### Mean nearest-neighbour distance and surface energy of films with (001) faces

The table lists mean nearest-neighbour distance and surface energy for 16 films with (001) faces, calculated with PET-OMAD-S in UPET.

| crystal | crystal structure | film | mean nearest-neighbour distance (Å) | surface energy (J/m²) |
|---|---|---|---|---|
| WSi2(001) | I4/mmm | 7.8 Å | 2.550 | 2.5 |
| Al12Mo(001) | Im-3 | 11.4 Å | 2.682 | 1.3 |
| HfC(001) | rock salt | 9.2 Å | 2.246 | 1.9 |
| ScInN2(001) | I4_1/amd | 9.1 Å | 2.207 | 1.1 |
| LuBi(001) | rock salt | 15.5 Å | 3.052 | 0.3 |
| NbIrSi(001) | Pnma | 7.3 Å | 2.461 | 2.9 |
| WMo(001) | P2_1/m | 5.1 Å | 2.490 | 3.5 |
| Pd(001) | fcc | 15.5 Å | 2.732 | 1.8 |
| RhRu3(001) | Cmcm | 4.3 Å | 2.510 | 2.4 |
| Ta2NbC3(001) | I4/mmm | 20.2 Å | 2.177 | 1.5 |
| Mo(001) | bcc | 9.5 Å | 2.620 | 3.5 |
| Cu2AuSn(001) | Cmcm | 4.4 Å | 2.607 | 0.9 |
| WMo6(001) | C2/m | 10.4 Å | 2.594 | 3.3 |
| TiN(001) | rock salt | 10.5 Å | 2.063 | 1.4 |
| Nb(001) | bcc | 14.7 Å | 2.786 | 2.4 |
| Ti3Sn(001) | Cmcm | 9.5 Å | 2.771 | 1.6 |

Sorting the crystals by surface energy does not bring any clear order into their mean nearest-neighbour distances. Of all the entries, LuBi(001) reaches the largest mean nearest-neighbour distance and TiN(001) the smallest, with 3.052 Å and 2.063 Å respectively.